Below are effective electron mass and band gap of 10 crystals of space group P-3m1, calculated with AM05 using VASP. The column of mean atomic mass is taken from the formulas alone.

```
crystal,electron mass (mₑ),band gap (eV),mean atomic mass (u)
Sc3C2Cl,0.32,0.4,32.39
ScAlCu2O4,0.60,1.9,32.88
SrCa3Nb2O9,0.88,3.0,35.84
AlGaCu2O4,0.55,1.4,35.97
ScGaCu2O4,0.47,1.1,38.22
AlInCu2O4,0.54,0.7,41.61
BaSrCa2Nb2O9,0.91,3.1,42.33
GaInCu2O4,0.46,0.5,46.95
Ba2SrCaNb2O9,0.92,2.9,48.81
Cs2PtC2,0.32,1.2,96.98
```

On the whole, effective electron mass follows band gap: where the band gap is larger, the effective electron mass tends to be larger. Cs2PtC2 and AlInCu2O4 go against this: Cs2PtC2 has the larger band gap of the two (1.2 eV against 0.7 eV), yet its effective electron mass is smaller, 0.32 mₑ against 0.54 mₑ.